**Table of maximum shift of a host atom, defect formation energy and outward shift of the neighbours for point defects in crystals that contain chromium**

Listed below are 13 point defects in crystals that contain chromium with their maximum shift of a host atom, defect formation energy and outward shift of the neighbours, as obtained from SevenNet-l3i5 calculations in SevenNet.

| crystal | crystal structure | defect | max. shift of a host atom (Å) | defect formation energy (eV) | mean outward shift of neighbours (Å) |
|---|---|---|---|---|---|
| Cr2CuS4 | spinel | Cr vacancy, cell of 27 atoms | 0.12 | 3.8 | 0.084 |
| Cr3MoB4 | Amm2 | Cr vacancy (site 2 of 2), cell of 23 atoms | 0.03 | 2.5 | 0.000 |
| ZrHfCrN3 | P3m1 | Cr-on-Zr antisite, cell of 24 atoms | 0.17 | 2.4 | −0.099 |
| Cr2FeS4 | spinel | Cr vacancy, cell of 27 atoms | 0.13 | 2.2 | 0.117 |
| ZrCr2 | cubic Laves | Cr vacancy, cell of 23 atoms | 0.06 | 2.0 | 0.006 |
| CrW2MoN4 | Cm | N vacancy (next to 3 Cr and 3 W), cell of 23 atoms | 0.13 | 1.4 | −0.010 |
| KCrP2S7 | C2 | P-on-S antisite (site 3 of 4), cell of 33 atoms | 0.29 | 1.3 | −0.036 |
| CrCoS2Br2 | – | Co vacancy, sheet, cell of 35 atoms | 0.48 | 1.3 | 0.137 |
| CrWMo2N4 | P-3m1 | Mo-on-Cr antisite, cell of 32 atoms | 0.05 | 0.7 | 0.046 |
| CrSb2 | I4/mcm | Sb vacancy, cell of 23 atoms | 0.17 | 0.4 | −0.021 |
| CrAuS2 | R-3m | Au vacancy, cell of 27 atoms | 0.13 | 0.2 | −0.061 |
| CrAsP | C2/m | P-on-As antisite, cell of 36 atoms | 0.13 | −0.4 | −0.048 |
| TiCrC2 | R-3m | Ti-on-Cr antisite, cell of 28 atoms | 0.07 | −1.7 | 0.042 |

Sorting the entries by outward shift of the neighbours does not bring the maximum shift of a host atom into any clear order. The energies listed are for neutral defects, with the pure elements as the reservoir for exchanged atoms.